Effective electron mass, maximum zone-centre phonon frequency without LO shift, density and formation energy in crystals of space group Cmc2_1

Calculations with r2SCAN in the unnamed plane-wave code give the effective electron mass, maximum zone-centre phonon frequency without LO shift, density and formation energy of the 10 crystals of space group Cmc2_1 shown in the table.

```
crystal    electron mass (mₑ)  max. phonon at Γ, no LO shift (cm⁻¹)  density (g/cm³)  formation energy (eV/atom)
LuTaO4                   1.64                                   918            8.941                       -3.42
BaZnF4                   0.53                                   485            5.206                       -3.41
Li2GeO3                  0.53                                   810            3.526                       -2.13
Ti2N2O                   0.91                                   879            2.837                       -2.04
Si2N2O                   0.46                                  1082            2.804                       -1.83
Mg2CdSeS2                0.24                                   345            3.417                       -1.34
Sr2ZnAsP                 0.18                                   260            4.383                       -1.14
Mg2AsN3                  0.29                                   838            3.827                       -0.66
Ge2N2O                   0.32                                   913            4.554                       -0.66
Ga2BP3                   0.30                                   697            3.971                       -0.41
```

LuTaO4 has the largest effective electron mass in the table, at 1.64 mₑ, and Sr2ZnAsP the smallest, at 0.18 mₑ. The effective electron mass broadly runs against the formation energy: crystals whose formation energy is higher mostly have a smaller effective electron mass. The tendency does not hold for Ga2BP3 and Sr2ZnAsP: the formation energy of Ga2BP3 is higher (-0.41 eV/atom against -1.14 eV/atom), while its effective electron mass is larger (0.30 mₑ against 0.18 mₑ). The formation energy of LuTaO4 (-3.42 eV/atom) is close to that of BaZnF4 (-3.41 eV/atom), while the effective electron mass is 1.64 mₑ and 0.53 mₑ respectively.